### The distance to the site's neighbours and maximum gap near the Fermi level of antimony-doped crystals

Calculations with PBEsol, performed in VASP, provide the distance to the site's neighbours and maximum gap near the Fermi level of 14 antimony-doped crystals, which are shown in the table.

```
crystal     crystal structure                      defect  mean distance to neighbours (Å)  max. gap near the Fermi level (eV)
Si9Ge                     I-4  Sb-doped, cell of 30 atoms                             2.58                                 0.4
ZnCdSiO4           I2_12_12_1  Sb-doped, cell of 28 atoms                             1.96                                 1.2
Ga2AsP                    R3m  Sb-doped, cell of 28 atoms                             2.57                                 0.7
SnO2                     Pa-3  Sb-doped, cell of 24 atoms                             2.06                                 0.4
SrTiO3       cubic perovskite  Sb-doped, cell of 35 atoms                             1.97                                 2.3
SiO2                 P4_32_12  Sb-doped, cell of 24 atoms                             1.98                                 3.2
In2Si2O7                 C2/m  Sb-doped, cell of 33 atoms                             1.96                                 1.7
Mg3ZnSe4                 Cmmm  Sb-doped, cell of 32 atoms                             2.80                                 0.3
Cs2MnCl4               I4/mmm  Sb-doped, cell of 28 atoms                             2.74                                 0.8
Si2GeSn3N8               Imm2  Sb-doped, cell of 28 atoms                             2.09                                 0.5
Pb6Te5Se                 P2/m  Sb-doped, cell of 24 atoms                             3.14                                 0.4
Mg2Hg2SeS3               Fmm2  Sb-doped, cell of 32 atoms                             2.74                                 0.2
SrSiO3       cubic perovskite  Sb-doped, cell of 40 atoms                             2.02                                 2.1
Cs2AgBiBr6              Fm-3m  Sb-doped, cell of 40 atoms                             2.79                                 0.8
```

Crystals with a larger distance to the site's neighbours tend to have a smaller maximum gap near the Fermi level, although the relation is not strict. The comparison of Sb-doped Cs2MnCl4 with Sb-doped SnO2 runs against this pattern. Although Sb-doped Cs2MnCl4 has a larger distance to the site's neighbours (2.74 Å versus 2.06 Å), its maximum gap near the Fermi level of 0.8 eV is larger than that of Sb-doped SnO2 (0.4 eV). The crystals Sb-doped ZnCdSiO4 and Sb-doped SiO2 have nearly the same distance to the site's neighbours (1.96 Å and 1.98 Å), but clearly different values of maximum gap near the Fermi level (1.2 eV and 3.2 eV). If the table is divided into the 6 crystals that contain oxygen and the others, the mean distance to the site's neighbours of the two groups is 1.99 Å and 2.68 Å respectively.